Table of mean nearest-neighbour distance and in-plane Young's modulus for single layers

Here we collect 8 single layers. For each, the mean nearest-neighbour distance and in-plane Young's modulus were calculated with PET-OMAD-S, using UPET.

| crystal | mean nearest-neighbour distance (Å) | in-plane Young's modulus (N/m) |
|---|---|---|
| TaWS4 | 2.4197 | 101.5 |
| GaInTe2 | 2.6813 | 45.0 |
| CdI2 | 2.9735 | 21.4 |
| ZrSe2 | 2.6744 | 59.6 |
| PtO2 | 2.0261 | 129.8 |
| ReTeSe | 2.5777 | 59.6 |
| WO2 | 2.0347 | 242.3 |
| In2TeSe | 2.7340 | 41.0 |

For the mean nearest-neighbour distance, the two extremes are CdI2, at 2.9735 Å, and PtO2, at 2.0261 Å. Crystals with a larger mean nearest-neighbour distance mostly have a lower in-plane Young's modulus, although this is a tendency rather than a strict rule. Not every pair follows this. Although WO2 has a larger mean nearest-neighbour distance than PtO2 (2.0347 Å against 2.0261 Å), its in-plane Young's modulus is higher (242.3 N/m against 129.8 N/m). Although PtO2 and WO2 share nearly the same mean nearest-neighbour distance, 2.0261 Å and 2.0347 Å, they differ clearly in in-plane Young's modulus, which is 129.8 N/m for PtO2 and 242.3 N/m for WO2.